The 12 films with (11-20) faces in the table come with their electron affinity, band gap and ionisation energy. These are PBE results from Quantum ESPRESSO.

<table>
<tr><th>crystal</th><th>crystal structure</th><th>film</th><th>electron affinity (eV)</th><th>band gap (eV)</th><th>ionisation energy (eV)</th></tr>
<tr><td>AlH3(11-20)</td><td>R-3c</td><td>9.0 Å</td><td>4.7</td><td>1.9</td><td>6.581</td></tr>
<tr><td>Mg2BeCd2Te5(11-20)</td><td>R3m</td><td>4.5 Å</td><td>3.3</td><td>2.5</td><td>5.752</td></tr>
<tr><td>MgZnO2(11-20)</td><td>R3m</td><td>9.8 Å</td><td>3.7</td><td>1.9</td><td>5.542</td></tr>
<tr><td>Cd5Te2Se2S(11-20)</td><td>R3m</td><td>6.7 Å</td><td>4.1</td><td>1.4</td><td>5.525</td></tr>
<tr><td>Al3Ga2AsP4(11-20)</td><td>R3m</td><td>5.9 Å</td><td>5.0</td><td>0.5</td><td>5.479</td></tr>
<tr><td>AlAs(11-20)</td><td>wurtzite</td><td>6.1 Å</td><td>4.4</td><td>1.0</td><td>5.452</td></tr>
<tr><td>Al4GaAs5(11-20)</td><td>R3m</td><td>8.1 Å</td><td>4.1</td><td>1.1</td><td>5.270</td></tr>
<tr><td>Al4SbAs3(11-20)</td><td>R3m</td><td>8.3 Å</td><td>4.2</td><td>1.0</td><td>5.137</td></tr>
<tr><td>Al2In3As4P(11-20)</td><td>R3m</td><td>8.4 Å</td><td>4.0</td><td>1.2</td><td>5.130</td></tr>
<tr><td>AlBN2(11-20)</td><td>R3m</td><td>7.2 Å</td><td>3.0</td><td>1.8</td><td>4.837</td></tr>
<tr><td>InCuO2(11-20)</td><td>R-3m</td><td>5.0 Å</td><td>4.3</td><td>0.4</td><td>4.686</td></tr>
<tr><td>CuScO2(11-20)</td><td>P6_3/mmc</td><td>8.1 Å</td><td>2.1</td><td>2.2</td><td>4.267</td></tr>
</table>

On the whole, the electron affinity is smaller in crystals whose band gap is larger. The tendency does not hold for AlH3(11-20) compared with Al4GaAs5(11-20). AlH3(11-20) has the larger band gap, 1.9 eV against 1.1 eV. Its electron affinity of 4.7 eV is still larger than the 4.1 eV of Al4GaAs5(11-20). The largest band gap in the table belongs to Mg2BeCd2Te5(11-20), at 2.5 eV. The smallest belongs to InCuO2(11-20), at 0.4 eV.